The table below collects the volume per atom and effective hole mass of 13 crystals that contain molybdenum, all of which were calculated at the rev-vdW-DF2 level with Quantum ESPRESSO 7.5.

```
crystal,volume per atom (Å³),hole mass (mₑ)
WMoO6 (Pmc2_1),12.73,1.7
MoO3 (Pnma),12.85,1.7
MoS2 (P6_3/mmc),17.95,0.8
WMoS4 (P-6m2),17.99,0.7
Mo2Se3S (Pmn2_1),19.91,1.0
Mo2TeSeS2 (P3m1),20.36,1.1
MoSe2 (P6_3/mmc),20.48,1.0
WMo3Se8 (P-6m2),20.59,1.0
WMo3Te2Se6 (P3m1),21.76,1.2
WMo3Te3Se5 (P3m1),22.33,1.3
WMoTe3S (P3m1),23.43,1.1
W2Mo2Te5Se3 (P3m1),23.73,0.7
WMoTe4 (Cm),25.78,1.5
```

No consistent connection between the volume per atom and the effective hole mass emerges from these data.